How crystals of space group Cm differ in mean nearest-neighbour distance, minimum optical phonon frequency, maximum zone-centre phonon frequency without LO shift and density

Collected below are 9 crystals of space group Cm and their mean nearest-neighbour distance, minimum optical phonon frequency, maximum zone-centre phonon frequency without LO shift and density, each value the result of a PET-OMat-S calculation in UPET 0.3.1.

\begin{tabular}{lrrrr}
\hline
crystal & mean nearest-neighbour distance (Å) & min. optical phonon at Γ (cm⁻¹) & max. phonon at Γ, no LO shift (cm⁻¹) & density (g/cm³) \\
\hline
Sc2Al3BN6 & 1.829 & -392 & 967 & 3.38 \\
Al3Ga3Sb2N4 & 2.080 & 94 & 627 & 5.27 \\
SrSiGe2S5 & 2.383 & -287 & 400 & 3.39 \\
Si5Ge8Sn3 & 2.465 & 45 & 379 & 4.54 \\
SiGe11 & 2.472 & 55 & 367 & 4.85 \\
Zr2Zn5Pd5 & 2.600 & -58 & 308 & 8.78 \\
MnGeSb2TeSe4 & 2.640 & -76 & 195 & 5.51 \\
GaIn7Sb7P & 2.755 & 26 & 295 & 5.32 \\
BiSb3Te5Se & 2.995 & 35 & 163 & 6.11 \\
\hline
\end{tabular}

Where the density is higher, the maximum zone-centre phonon frequency without LO shift is mostly lower. Not every pair fits. With a density of 5.27 g/cm³, Al3Ga3Sb2N4 is ahead of Si5Ge8Sn3 at 4.54 g/cm³, but its maximum zone-centre phonon frequency without LO shift of 627 cm⁻¹ is higher than the 379 cm⁻¹ of Si5Ge8Sn3. The comparison of Zr2Zn5Pd5 with MnGeSb2TeSe4 runs against the trend as well. Although Zr2Zn5Pd5 has the higher density (8.78 g/cm³ versus 5.51 g/cm³), the maximum zone-centre phonon frequency without LO shift of Zr2Zn5Pd5, at 308 cm⁻¹, is higher than the 195 cm⁻¹ found for MnGeSb2TeSe4. Reading the table requires one convention: a negative phonon frequency represents an imaginary frequency. Such a frequency means this form of the structure is not stable.